The table below lists the minimum direct gap, electron affinity and ionisation energy of 13 films with (110) faces, which we calculate with r2SCAN in VASP 6.6.1. We take the structures from an earlier relaxation with PBEsol.

```
crystal       crystal structure                    film  minimum direct gap (eV)  electron affinity (eV)  ionisation energy (eV)
BP(110)             zinc blende                  19.2 Å                     1.73                   5.050                     5.7
SnSeS(110)               I4_1md                   7.9 Å                     1.00                   5.008                     6.0
InAlN2(110)               I-42d                  10.0 Å                     1.58                   4.132                     5.5
GaSb(110)           zinc blende                  17.3 Å                     0.88                   3.974                     4.6
GaCuTe2(110)              I-42d                   8.5 Å                     1.39                   3.854                     4.9
InP(110)            zinc blende                   8.3 Å                     1.68                   3.852                     5.5
BN(110)             zinc blende                  19.1 Å                     3.67                   3.799                     6.9
MgZnO2(110)              P4/mmm                  10.6 Å                     3.37                   2.757                     4.6
AlB2N3(110)                   –  8 Å, Al at the surface                     0.33                   2.482                     2.8
ZrHfO4(110)              I4_1/a                   7.1 Å                     4.13                   2.017                     6.1
NaBr(110)             rock salt                  16.7 Å                     4.49                   1.755                     6.2
CsTlICl(110)               P4mm                  13.7 Å                     3.34                   1.711                     5.0
KCl(110)                      –   9 Å, K at the surface                     5.22                   0.924                     6.1
```

The minimum direct gap ranges from 0.33 eV for AlB2N3(110) to 5.22 eV for KCl(110). In most cases, a higher ionisation energy goes together with a larger minimum direct gap. Compare SnSeS(110) with MgZnO2(110): SnSeS(110) has the higher ionisation energy, 6.0 eV against 4.6 eV, while its minimum direct gap of 1.00 eV is smaller than the 3.37 eV of MgZnO2(110). A nearly equal ionisation energy (6.0 eV for SnSeS(110), 6.1 eV for ZrHfO4(110)) does not bring a similar minimum direct gap here, since the values are 1.00 eV and 4.13 eV.